# Calculated elastic constant C11, basal-plane phonon-limited resistivity at 300 K and band gap of crystals of space group P6_3mc

This table lists the elastic constant C11, basal-plane phonon-limited resistivity at 300 K and band gap of 11 crystals of space group P6_3mc, which I calculated with PBEsol in the unnamed code.

| crystal | C11 (GPa) | basal-plane phonon-limited resistivity at 300 K (μΩ cm) | band gap (eV) |
|---|---|---|---|
| ZrAlWC | 312.27 | 25 | 0.0 |
| TiAlMoC | 342.60 | 18 | 0.0 |
| ZrTaAlC | 326.75 | 16 | 0.0 |
| TaSiC2 | 392.40 | 44 | 0.0 |
| TaAlMoC | 361.23 | 14 | 0.0 |
| NbAlWC | 360.79 | 13 | 0.0 |
| NbNiGe | 324.07 | 167 | 0.0 |
| TiMoSiC | 324.57 | 30 | 0.0 |
| TiRuWC | 434.69 | 32 | 0.0 |
| TaNiGe | 329.60 | 148 | 0.0 |
| TiAlWC | 357.54 | 16 | 0.0 |

The elastic constant C11 ranges from 312.27 GPa for ZrAlWC up to 434.69 GPa for TiRuWC. The elastic constant C11 and the basal-plane phonon-limited resistivity at 300 K appear unrelated in this set of crystals. Although ZrTaAlC (326.75 GPa) and TaNiGe (329.60 GPa) are close in elastic constant C11, their basal-plane phonon-limited resistivity at 300 K differs clearly, with 16 μΩ cm for ZrTaAlC against 148 μΩ cm for TaNiGe. I should point out that these calculations say nothing about whether every crystal listed can actually be made. Some are known only on paper.